## Calculated outward shift of the neighbours, defect formation energy, maximum gap near the Fermi level and maximum shift of a host atom for cadmium vacancies

Here we look at 12 cadmium vacancies. Their outward shift of the neighbours, defect formation energy, maximum gap near the Fermi level and maximum shift of a host atom were calculated with r2SCAN, using the unnamed plane-wave code, and are given in the table.

```
crystal      crystal structure                                               defect  mean outward shift of neighbours (Å)  defect formation energy (eV)  max. gap near the Fermi level (eV)  max. shift of a host atom (Å)
CdPtF6                     R-3                         Cd vacancy, cell of 31 atoms                                  0.09                         7.013                                 2.2                           0.10
Cd5TeSe2S2               I-4m2           Cd vacancy (next to 4 S), cell of 29 atoms                                  0.00                         4.292                                 1.4                           0.19
Cd6TeSe2S3                  Cm           Cd vacancy (site 6 of 6), cell of 35 atoms                                 −0.07                         3.912                                 1.3                           0.17
Cd5Se4S                   Imm2          Cd vacancy (next to 4 Se), cell of 29 atoms                                 −0.20                         3.886                                 1.2                           0.23
Zn4Cd2Te3S3                 Cm  Cd vacancy (next to 2 S and 2 Te), cell of 35 atoms                                 −0.37                         2.142                                 1.1                           0.98
MgZn3Cd2O6                  Cm           Cd vacancy (site 1 of 2), cell of 35 atoms                                  0.05                         5.314                                 1.0                           0.17
Zn2Cd5Se6S                 R3m           Cd vacancy (site 5 of 5), cell of 41 atoms                                 −0.22                         3.709                                 1.0                           0.25
ZnCd3HgSe5                  Cm           Cd vacancy (site 2 of 4), cell of 39 atoms                                 −0.24                         3.465                                 0.9                           0.31
ZnCd3Te2S2                Cmm2           Cd vacancy (site 1 of 2), cell of 31 atoms                                 −0.31                         2.672                                 0.7                           0.73
Na2SrCdSb2              Pmc2_1                         Cd vacancy, cell of 23 atoms                                  0.02                         1.980                                 0.7                           0.28
ZnCd3O4                  P-43m                         Cd vacancy, cell of 31 atoms                                  0.16                         5.401                                 0.4                           0.18
HgCdTe2                   P3m1                         Cd vacancy, cell of 35 atoms                                 −0.25                         2.511                                 0.3                           0.28
```

Crystals with a higher defect formation energy mostly have a smaller maximum shift of a host atom. The Cd vacancy in ZnCd3Te2S2 and the Cd vacancy in Na2SrCdSb2 depart from this pattern. The defect formation energy is higher for the Cd vacancy in ZnCd3Te2S2 (2.672 eV) than for the Cd vacancy in Na2SrCdSb2 (1.980 eV), yet the maximum shift of a host atom of the Cd vacancy in ZnCd3Te2S2, at 0.73 Å, is larger than the 0.28 Å found for the Cd vacancy in Na2SrCdSb2.

The defect energies are for neutral defects, where atoms are exchanged with the pure elements.